## Comparing change in volume per atom, distance to the site's neighbours and density of states near the Fermi level across iodine-doped crystals that contain tellurium

Here, 7 iodine-doped crystals that contain tellurium are listed with their change in volume per atom, distance to the site's neighbours and density of states near the Fermi level. Each value was computed with PBEsol in VASP 6.6.1.

```
crystal,crystal structure,defect,change in volume (%),mean distance to neighbours (Å),DOS within 0.4 eV of the Fermi level (states/eV per atom)
LaTe,rock salt,"I-doped, cell of 32 atoms",-0.07,3.2332,0.681
GeSb2Te4,R-3m,"I-doped, cell of 28 atoms",1.35,3.2514,0.459
InTe,rock salt,"I-doped, cell of 32 atoms",1.42,3.1964,0.455
PdTeSe,P3m1,"I-doped, cell of 27 atoms",2.61,2.6867,0.451
GaIn2Te3,P-3m1,"I-doped, cell of 24 atoms",1.84,3.2177,0.431
ReMoTe2S2,Imm2,"I-doped, cell of 24 atoms",1.77,2.6206,0.389
Hg2TeS,R3m,"I-doped, cell of 28 atoms",1.20,3.0499,0.099
```

Crystals with a higher density of states near the Fermi level tend to have a larger distance to the site's neighbours as well. This is a general trend and not a strict rule. One exception can be seen when I-doped LaTe is compared with I-doped GeSb2Te4. I-doped LaTe has the higher density of states near the Fermi level, 0.681 states/eV per atom against 0.459 states/eV per atom. But its distance to the site's neighbours is smaller, 3.2332 Å against 3.2514 Å. The highest density of states near the Fermi level in the table belongs to I-doped LaTe (0.681 states/eV per atom). The lowest density of states near the Fermi level belongs to I-doped Hg2TeS (0.099 states/eV per atom).